# Computed density and volume per atom for crystals that contain silver

The density and volume per atom given here for 11 crystals that contain silver are results of EAM calculations run in LAMMPS. The mean atomic mass column is derived from the formula, not from the calculations.

```
crystal            density (g/cm³)  mean atomic mass (u)  volume per atom (Å³)
AgPtMo6 (Pm-3)                11.2                 109.8                 16.28
AlAg (C2/m)                    6.7                  67.4                 16.70
Co2AgPd (P2/m)                10.1                  83.0                 13.72
Co4Cu3Ag (I4/mmm)              9.1                  66.8                 12.25
Co10Ag3Pd (Pm)                 9.4                  72.8                 12.89
AgAuPb8 (C222)                11.0                 196.2                 29.69
AgAu4 (P-1)                   17.6                 179.2                 16.87
Co2Ag (I4/mmm)                 9.4                  75.2                 13.33
Ag2Mo (Immm)                  10.0                 103.9                 17.31
CoCuAg2 (Heusler)              9.7                  84.6                 14.50
MgAg3 (P6_3/mmc)               7.9                  87.0                 18.29
```

In general, the mean atomic mass is higher where the volume per atom is larger. AlAg and Co2AgPd are one exception to this tendency: AlAg has the larger volume per atom (16.70 Å³ against 13.72 Å³), yet its mean atomic mass is lower (67.4 u against 83.0 u).